The following table holds calculated density of states near the Fermi level, net spin moment per atom and degree of spin polarisation near the Fermi level for 8 crystals of two elements. The calculations used PBE and were run in SIESTA 5.4.2.

| crystal | DOS within 0.2 eV of the Fermi level (states/eV per atom) | net moment per atom (μB) | degree of spin polarisation (%) |
|---|---|---|---|
| MnP (Pnma) | 0.5 | 0.7 | 53.27 |
| FeCo2 (CdI2 type) | 1.0 | 2.0 | 68.43 |
| FeAg (R-3m) | 0.9 | 1.4 | 68.78 |
| FeCo3 (Cu3Au type) | 1.0 | 1.9 | 68.44 |
| Co2W (cubic Laves) | 1.7 | 0.4 | 20.21 |
| FeCo3 (P-6m2) | 1.0 | 1.9 | 67.16 |
| FeNi (Cmmm) | 0.8 | 1.7 | 61.01 |
| LaNi5 (P6/mmm) | 1.0 | 0.2 | 36.55 |

The degree of spin polarisation near the Fermi level ranges from 20.21 % for Co2W to 68.78 % for FeAg. As a tendency, the degree of spin polarisation near the Fermi level is higher in those crystals whose net spin moment per atom is larger. FeCo3 (P-6m2) and FeAg depart from this pattern. The net spin moment per atom is larger for FeCo3 (P-6m2) (1.9 μB) than for FeAg (1.4 μB), yet the degree of spin polarisation near the Fermi level of FeCo3 (P-6m2), at 67.16 %, is lower than the 68.78 % found for FeAg. The mean degree of spin polarisation near the Fermi level is 66.76 % for the 5 crystals that contain iron and 36.68 % for the others.